### Crystals that contain scandium, minimum direct gaps

The table lists the minimum direct gaps of 10 crystals that contain scandium, calculated with TASK in VASP. The structures used here are those relaxed with r2SCAN. The mean atomic mass comes from the formula alone, not from the calculations.

| crystal | structure | minimum direct gap (eV) | mean atomic mass (u) |
|---|---|---|---|
| Sc2Ga2InN5 | C2/m | 3.0 | 41.4 |
| ScGaN2 | C2/m | 2.3 | 35.7 |
| Sc2Al2InN5 | C2/m | 2.9 | 32.9 |
| ScAuSn | half-Heusler | 1.6 | 120.2 |
| YScV2O8 | I-4 | 3.3 | 30.3 |
| ScAlN2 | C2/m | 2.6 | 25.0 |
| ScAlN2 | Pmmn | 1.8 | 25.0 |
| LuScC3N6 | Cm | 3.3 | 30.9 |
| ScInW2O8 | P-3m1 | 4.1 | 54.6 |
| ScGa5N6 | P-4m2 | 3.0 | 39.8 |

Sorting by the mean atomic mass does not give any clear pattern in the minimum direct gap.